For 11 crystals of space group P2/m, the degree of spin polarisation near the Fermi level, density of states near the Fermi level and net spin moment per atom were calculated with PBEsol in GPAW. The results are given in the following table.

| crystal | degree of spin polarisation (%) | DOS within 0.2 eV of the Fermi level (states/eV per atom) | net moment per atom (μB) |
|---|---|---|---|
| MnFeB8 | 8.52 | 0.195 | 0.044 |
| ZrTiCr2N4 | 63.72 | 0.256 | 0.510 |
| CaTiCd4Sb4 | 73.81 | 0.432 | 0.177 |
| Al5CoCu3 | 14.68 | 0.446 | 0.059 |
| TiCr2MoN4 | 18.56 | 0.514 | 0.499 |
| MnCr3Te4 | 16.86 | 0.660 | 1.756 |
| Co2CuAg3 | 66.50 | 0.896 | 0.568 |
| MnFe3Ni4 | 16.73 | 0.946 | 1.450 |
| MnFe2Ni3 | 23.76 | 0.993 | 1.419 |
| CoNiPt2 | 67.28 | 1.236 | 0.793 |
| Co2RhIr | 41.55 | 1.472 | 1.153 |

At 1.756 μB, the net spin moment per atom of MnCr3Te4 is the largest in this set. That of MnFeB8, at 0.044 μB, is the smallest. A tendency is apparent: where the net spin moment per atom is larger, the density of states near the Fermi level is usually higher as well. The tendency is not followed by MnCr3Te4 and CoNiPt2. Here MnCr3Te4 has the larger net spin moment per atom, 1.756 μB compared with 0.793 μB, while its density of states near the Fermi level of 0.660 states/eV per atom is lower than the value of 1.236 states/eV per atom for CoNiPt2. The comparison of ZrTiCr2N4 with Al5CoCu3 also runs counter to the tendency, since ZrTiCr2N4 has a larger net spin moment per atom than Al5CoCu3, 0.510 μB against 0.059 μB, but its density of states near the Fermi level of 0.256 states/eV per atom is lower than the 0.446 states/eV per atom found for Al5CoCu3. For the 4 crystals in the table that contain manganese, the mean net spin moment per atom amounts to 1.167 μB. The remaining crystals average 0.537 μB.